In what follows, 12 films with (11-20) faces that contain sulfur are compared by their ionisation energy, minimum direct gap and electron affinity, all calculated with PBEsol in GPAW 26.7.0. The structures used here had been relaxed beforehand with r2SCAN.

```json
[
  {"crystal": "KBiS2(11-20)", "crystal structure": "R-3m", "film": "8.3 Å", "ionisation energy (eV)": 4.42, "minimum direct gap (eV)": 2.0, "electron affinity (eV)": 2.4},
  {"crystal": "Ca3SeS2(11-20)", "crystal structure": "P-6m2", "film": "4.0 Å", "ionisation energy (eV)": 5.34, "minimum direct gap (eV)": 2.9, "electron affinity (eV)": 2.5},
  {"crystal": "Zn2BeS3(11-20)", "crystal structure": "P3m1", "film": "3.7 Å", "ionisation energy (eV)": 6.40, "minimum direct gap (eV)": 3.6, "electron affinity (eV)": 2.8},
  {"crystal": "NaYS2(11-20)", "crystal structure": "R-3m", "film": "9.8 Å", "ionisation energy (eV)": 4.74, "minimum direct gap (eV)": 1.8, "electron affinity (eV)": 3.0},
  {"crystal": "YTlS2(11-20)", "crystal structure": "R-3m", "film": "7.9 Å", "ionisation energy (eV)": 4.83, "minimum direct gap (eV)": 2.2, "electron affinity (eV)": 3.0},
  {"crystal": "Zn2BeSe2S(11-20)", "crystal structure": "P3m1", "film": "9.5 Å", "ionisation energy (eV)": 5.78, "minimum direct gap (eV)": 2.4, "electron affinity (eV)": 3.4},
  {"crystal": "Mg4Se3S(11-20)", "crystal structure": "P-6m2", "film": "6.7 Å", "ionisation energy (eV)": 5.72, "minimum direct gap (eV)": 2.3, "electron affinity (eV)": 3.4},
  {"crystal": "Pb2TeS(11-20)", "crystal structure": "R-3m", "film": "8.9 Å", "ionisation energy (eV)": 4.70, "minimum direct gap (eV)": 1.2, "electron affinity (eV)": 3.6},
  {"crystal": "GeSnSeS(11-20)", "crystal structure": "R3m", "film": "8.0 Å", "ionisation energy (eV)": 4.66, "minimum direct gap (eV)": 1.2, "electron affinity (eV)": 3.8},
  {"crystal": "HgPbS2(11-20)", "crystal structure": "R3m", "film": "8.2 Å", "ionisation energy (eV)": 5.18, "minimum direct gap (eV)": 1.6, "electron affinity (eV)": 3.8},
  {"crystal": "HgGeS(11-20)", "crystal structure": "P3m1", "film": "7.1 Å", "ionisation energy (eV)": 5.27, "minimum direct gap (eV)": 1.2, "electron affinity (eV)": 4.1},
  {"crystal": "Hg3TeS2(11-20)", "crystal structure": "P3m1", "film": "8.8 Å", "ionisation energy (eV)": 5.30, "minimum direct gap (eV)": 0.8, "electron affinity (eV)": 4.5}
]
```

With 3.6 eV, Zn2BeS3(11-20) has the largest minimum direct gap in the table, and Hg3TeS2(11-20) has the smallest, at 0.8 eV. A larger electron affinity is, for the most part, accompanied by a smaller minimum direct gap. For Zn2BeSe2S(11-20), the electron affinity of 3.4 eV exceeds the 2.4 eV of KBiS2(11-20), yet its minimum direct gap is larger, 2.4 eV against 2.0 eV, contrary to the trend.